## Log entry: band gaps of crystals that contain lithium

This entry collects band gaps of 7 crystals that contain lithium. We calculated everything with DD-r2SCANH, using VASP. All geometries had been relaxed with r2SCAN before this step. For the mean atomic mass, the formula is all we need, so it isn't a result of the calculations.

| crystal | structure | mean atomic mass (u) | band gap (eV) |
|---|---|---|---|
| LiAlC2O6 | R-3 | 15.39 | 8.99 |
| LiScO2 | P6_3/mmc | 20.97 | 6.61 |
| LiNbO3 | R-3 | 29.57 | 6.51 |
| LiZnP | half-Heusler | 34.43 | 2.04 |
| LiZnN | half-Heusler | 28.78 | 1.97 |
| LiZnAs | half-Heusler | 49.08 | 1.61 |
| LiZnSb | half-Heusler | 64.69 | 1.47 |

In most cases the crystal with the larger band gap has the lower mean atomic mass. Compare LiNbO3 with LiZnN: band gap is 6.51 eV and 1.97 eV, mean atomic mass is 29.57 u and 28.78 u. So LiNbO3 has the larger band gap but the higher mean atomic mass.